### Table of ionisation energy, electron affinity and minimum direct gap for films with (010) faces

For 7 films with (010) faces we give the ionisation energy, electron affinity and minimum direct gap. All values were computed with PBEsol using PySCF 2.15.1.

<table>
<tr><th>crystal</th><th>crystal structure</th><th>film</th><th>ionisation energy (eV)</th><th>electron affinity (eV)</th><th>minimum direct gap (eV)</th></tr>
<tr><td>SnPb5Se6(010)</td><td>C2/m</td><td>12.9 Å</td><td>4.28</td><td>3.767</td><td>0.53</td></tr>
<tr><td>CdAs(010)</td><td>Pbca</td><td>3.9 Å</td><td>4.51</td><td>3.645</td><td>1.05</td></tr>
<tr><td>Ge2SnSe3(010)</td><td>Cm</td><td>6.0 Å</td><td>4.56</td><td>3.961</td><td>0.62</td></tr>
<tr><td>Al2InSbAs2(010)</td><td>Imm2</td><td>4.2 Å</td><td>4.64</td><td>3.686</td><td>0.98</td></tr>
<tr><td>Al3SbAs2(010)</td><td>Imm2</td><td>18.6 Å</td><td>4.71</td><td>4.282</td><td>1.05</td></tr>
<tr><td>Sb4Te3S3(010)</td><td>Cm</td><td>4.1 Å</td><td>4.96</td><td>3.644</td><td>1.42</td></tr>
<tr><td>BaCl2(010)</td><td>Pnma</td><td>9.3 Å</td><td>6.82</td><td>1.822</td><td>5.02</td></tr>
</table>

Al3SbAs2(010) has the largest electron affinity in the table (4.282 eV) and BaCl2(010) the smallest (1.822 eV). Crystals with a larger electron affinity mostly have a smaller minimum direct gap. Compare Al3SbAs2(010) with SnPb5Se6(010): the electron affinity is 4.282 eV and 3.767 eV respectively, so Al3SbAs2(010) has the larger electron affinity, yet its minimum direct gap is larger (1.05 eV against 0.53 eV).